This table covers 10 point defects in crystals that contain sulfur. The columns give change in volume per atom and maximum gap near the Fermi level, calculated with PBE+D3(BJ) in VASP 6.6.1.

```
crystal     crystal structure                                                              defect  change in volume (%)  max. gap near the Fermi level (eV)
AlAsSe2S2                 P-4                                          Si-doped, cell of 24 atoms                  -2.9                                 1.2
MoSeS                   P-6m2                                           P-doped, cell of 24 atoms                  -1.2                                 0.4
W3MoSe7S                 P3m1                                          Re-doped, cell of 36 atoms                  -0.7                                 0.6
W2SeS3                  P-3m1                                                             5.56% F                  -0.7                                 0.5
WMoS4                   P-6m2                                                             11.1% V                  -0.7                                 0.8
Ga4Se3S                  P3m1                                          As-doped, cell of 32 atoms                  -0.1                                 0.6
Al4Se3S                  P3m1  Pb-doped, +3% biaxial strain in the (0001) plane, cell of 32 atoms                   0.4                                 0.7
WMoSeS3                  P3m1                                          Ta-doped, cell of 24 atoms                   0.6                                 0.6
Ga2In2Se3S               P3m1                                          Sn-doped, cell of 32 atoms                   0.8                                 0.3
Sn3SeS5                  P3m1                                           I-doped, cell of 36 atoms                   1.9                                 0.8
```

Si-doped AlAsSe2S2 has the largest maximum gap near the Fermi level in the table, 1.2 eV. The smallest maximum gap near the Fermi level belongs to Sn-doped Ga2In2Se3S, with 0.3 eV. In this table, the maximum gap near the Fermi level does not follow the change in volume per atom in any clear way.